**Computed Poisson's ratio, Young's modulus, transverse speed of sound and volume per atom for crystals that contain bismuth**

We report the calculated Poisson's ratio, Young's modulus, transverse speed of sound and volume per atom of 13 crystals that contain bismuth. All values come from PET-OMat-S runs in UPET.

| crystal | structure | Poisson's ratio | Young's modulus (GPa) | transverse speed of sound (km/s) | volume per atom (Å³) |
|---|---|---|---|---|---|
| CuAuBiSb | P3m1 | 0.3965 | 45.96 | 1.25 | 23.124 |
| InCuAuBi | P3m1 | 0.3807 | 49.92 | 1.30 | 22.600 |
| Ag4Bi4Se7S | R3m | 0.3609 | 45.73 | 1.48 | 24.918 |
| PbBi | rock salt | 0.3584 | 37.82 | 1.18 | 34.512 |
| RuBiO3 | R3c | 0.3334 | 144.33 | 2.37 | 12.359 |
| KBi2 | cubic Laves | 0.3269 | 31.36 | 1.31 | 36.818 |
| RbBi2 | cubic Laves | 0.3117 | 34.76 | 1.34 | 38.008 |
| LiTl2Bi3Se6 | C2/m | 0.2983 | 41.09 | 1.48 | 28.874 |
| HfTiCuBi3 | Pmm2 | 0.2978 | 88.94 | 1.76 | 22.934 |
| Li4MgBi3 | I4/mmm | 0.2924 | 41.93 | 1.63 | 23.062 |
| Cs2NaBiF6 | Fm-3m | 0.2804 | 39.94 | 1.77 | 20.340 |
| Zr4Co4BiSb3 | P-43m | 0.2273 | 190.98 | 3.03 | 19.177 |
| BaCaLi2Bi2 | P-3m1 | 0.1833 | 54.57 | 2.02 | 29.872 |

At the extremes of Poisson's ratio lie CuAuBiSb, with 0.3965, and BaCaLi2Bi2, with 0.1833. In most cases, the Poisson's ratio is lower where the transverse speed of sound is higher. Compared with Li4MgBi3, RuBiO3 has a higher transverse speed of sound, 2.37 km/s against 1.63 km/s, and nevertheless a higher Poisson's ratio, 0.3334 against 0.2924. Ag4Bi4Se7S and KBi2 break the trend as well: the transverse speed of sound of Ag4Bi4Se7S is higher (1.48 km/s against 1.31 km/s), while its Poisson's ratio is higher (0.3609 against 0.3269).

These results say nothing about the synthesis of the crystals, and several of them exist only as computed structures.